### Computed longitudinal speed of sound, maximum zone-centre phonon frequency without LO shift, elastic constant C12 and transverse speed of sound of selected crystals that contain silicon

For 10 crystals that contain silicon, the longitudinal speed of sound, maximum zone-centre phonon frequency without LO shift, elastic constant C12 and transverse speed of sound given here were calculated with PBEsol, using Quantum ESPRESSO.

```
crystal     structure  longitudinal speed of sound (km/s)  max. phonon at Γ, no LO shift (cm⁻¹)  C12 (GPa)  transverse speed of sound (km/s)
TiSi2C3        P6_3mc                                9.48                                 856.0     115.31                              4.94
LiInSi   half-Heusler                                5.20                                 293.1      29.96                              3.24
MgSiN2          I-42d                                9.88                                 868.0      95.82                              5.53
NbSiC2          P-4m2                                7.24                                 707.1      88.86                              3.02
WSi         CsCl type                                5.14                                 284.9     227.80                              2.24
SiGeS4            I-4                                4.04                                 523.3      -2.36                              2.42
SiCO4           F-43m                               11.40                                1303.3     157.70                              5.72
SrSi2          P4_132                                5.44                                 418.9      51.99                              2.96
MnSi        CsCl type                                7.92                                 360.1     183.30                              4.30
TiSiO4          F-43m                                8.97                                1073.3     105.56                              3.71
```

Of all entries, the transverse speed of sound is highest for SiCO4 and lowest for WSi, the values being 5.72 km/s and 2.24 km/s respectively. For most pairs of crystals in the table, the one with the higher transverse speed of sound also has the higher longitudinal speed of sound. One departure from this pattern concerns LiInSi and NbSiC2. The transverse speed of sound of LiInSi is higher (3.24 km/s against 3.02 km/s), while its longitudinal speed of sound is lower (5.20 km/s against 7.24 km/s). A mean transverse speed of sound of 4.56 km/s is found for the 3 entries that contain carbon, compared with 3.49 km/s for the rest of the table.